Calculated mean nearest-neighbour distance and formation energy of crystals that contain selenium

Listed below are the mean nearest-neighbour distance and formation energy of 13 crystals that contain selenium. All values were obtained from PET-MAD-S 1.6+D3(BJ) calculations in UPET.

| crystal | structure | mean nearest-neighbour distance (Å) | formation energy (eV/atom) |
|---|---|---|---|
| Be3HgSe2S2 | Pmm2 | 2.21 | -0.84 |
| AlCuSeS | P-4 | 2.31 | -0.87 |
| Zn6SeS5 | P3m1 | 2.33 | -1.02 |
| Mo2SeS3 | P2_1/m | 2.42 | -0.99 |
| WSeS | R3m | 2.45 | -0.82 |
| Hg4Se3S | Cc | 2.45 | -0.25 |
| Mo4TeSe4S3 | Cm | 2.47 | -0.80 |
| ScAlGa2Se6 | R3 | 2.52 | -0.94 |
| In2SeS | R3m | 2.58 | -0.71 |
| HfSn4Se2S8 | P3m1 | 2.59 | -0.82 |
| Sn2SeS3 | P3m1 | 2.60 | -0.55 |
| MgPbSe2 | P3m1 | 2.66 | -0.91 |
| Cs2HgSe2 | Pbam | 2.92 | -1.06 |

In this set of crystals, the mean nearest-neighbour distance does not follow the formation energy in any clear way. Cs2HgSe2 has the largest mean nearest-neighbour distance of all entries, 2.92 Å, while Be3HgSe2S2 has the smallest mean nearest-neighbour distance, 2.21 Å.